### Calculated maximum gap near the Fermi level and distance to the site's neighbours for point defects in crystals that contain oxygen

The table below lists the maximum gap near the Fermi level and distance to the site's neighbours of 8 point defects in crystals that contain oxygen, which I calculated with AM05 in SIESTA 5.4.2.

| crystal | crystal structure | defect | max. gap near the Fermi level (eV) | mean distance to neighbours (Å) |
|---|---|---|---|---|
| Cu2O | Pn-3m | N-doped, cell of 24 atoms | 0.508 | 1.7950 |
| SrTiO3 | Amm2 | 25% Nb | 2.014 | 1.9742 |
| ZnWO4 | P2/c | Hf-doped, cell of 24 atoms | 3.011 | 2.0831 |
| MgZn2CdO4 | Pmm2 | In-doped, −3% biaxial strain in the (100) plane, cell of 32 atoms | 0.747 | 2.0890 |
| SiGe3O8 | P2/m | 12.5% F | 0.247 | 2.2441 |
| ZnBeO2 | I-42d | Bi-doped, cell of 32 atoms | 1.742 | 2.2512 |
| Sr2TaAlO6 | Fm-3m | 8.33% S | 2.524 | 2.3400 |
| BaSnO3 | cubic perovskite | Sr-doped, cell of 40 atoms | 0.276 | 2.9017 |

Of all entries, Sr-doped BaSnO3 comes out with the largest distance to the site's neighbours (2.9017 Å). The smallest distance to the site's neighbours is that of N-doped Cu2O, at 1.7950 Å. The maximum gap near the Fermi level and the distance to the site's neighbours do not appear to be related in any clear way here.